The following table summarises the work function, surface energy and mean nearest-neighbour distance obtained so far for 9 films that contain germanium. Every value comes from a calculation with PBEsol, run in GPAW.

```
crystal,crystal structure,film,work function (eV),surface energy (J/m²),mean nearest-neighbour distance (Å)
RuGe(001),P2_13,4.8 Å,4.731,1.55,2.39
W2MoSi4Ge2(100),Fmm2,6.9 Å,4.394,2.29,2.54
HfTa2Ge6(001),C222,13.7 Å,4.324,2.15,2.66
SrGe2(11-20),CdI2 type,10.3 Å,3.669,0.69,2.75
TiPtGe2(010),Pmc2_1,12.9 Å,4.873,1.54,2.53
WGe2(100),I4/mmm,6.6 Å,4.856,2.26,2.62
AuGe2(311),fluorite,9.3 Å,4.514,0.70,2.58
BaMgGe(100),P4/nmm,11.6 Å,2.993,0.84,2.96
WSiGe(100),Cmmm,9.2 Å,4.500,2.16,2.55
```

Of all the entries, BaMgGe(100) shows the largest mean nearest-neighbour distance, namely 2.96 Å, and RuGe(001) the smallest, namely 2.39 Å. As the mean nearest-neighbour distance becomes larger, the work function generally becomes smaller, though a few crystals may depart from this pattern. This tendency does not hold everywhere. WGe2(100) has a larger mean nearest-neighbour distance than W2MoSi4Ge2(100) (2.62 Å against 2.54 Å), yet its work function of 4.856 eV is larger than the 4.394 eV of W2MoSi4Ge2(100).